### Crystals that contain tantalum: density and mean nearest-neighbour distance

This table collects calculated density and mean nearest-neighbour distance for 12 crystals that contain tantalum, obtained with PET-OMat-S in UPET 0.3.1. The mean atomic mass is taken from the formula, so it is not an output of the calculations.

| crystal | structure | density (g/cm³) | mean nearest-neighbour distance (Å) | mean atomic mass (u) |
|---|---|---|---|---|
| TaNbAg2O6 | R3 | 7.7 | 2.038 | 59 |
| Ta2CuAgO6 | R32 | 8.8 | 2.047 | 63 |
| K3TaV2O9 | P4/mmm | 5.0 | 2.099 | 36 |
| TaFePb2O6 | Fm-3m | 9.8 | 2.153 | 75 |
| Zr2Ta3NbN3 | Cm | 11.1 | 2.183 | 96 |
| TaW3Mo2N6 | P3m1 | 13.4 | 2.190 | 84 |
| TaFe3 | Fm-3m | 11.2 | 2.560 | 87 |
| Ba2TaBiS6 | Fm-3m | 5.2 | 2.701 | 86 |
| TaV | CsCl type | 12.1 | 2.745 | 116 |
| Ta3AgW4 | Pm | 16.9 | 2.750 | 173 |
| TaWMo2 | Heusler | 14.1 | 2.770 | 139 |
| TaAl | R-3m | 9.9 | 2.890 | 104 |

The mean atomic mass and the mean nearest-neighbour distance tend to rise together: a higher mean atomic mass usually goes with a larger mean nearest-neighbour distance. An exception is Zr2Ta3NbN3, whose mean atomic mass of 96 u is higher than that of Ba2TaBiS6 (86 u), while its mean nearest-neighbour distance, 2.183 Å, is smaller than that of Ba2TaBiS6, 2.701 Å. Another exception is found for Ta3AgW4. With 173 u, its mean atomic mass is higher than the 104 u of TaAl, but its mean nearest-neighbour distance (2.750 Å) is smaller than that of TaAl (2.890 Å). TaAl has the largest mean nearest-neighbour distance in the table, 2.890 Å, and TaNbAg2O6 has the smallest, 2.038 Å.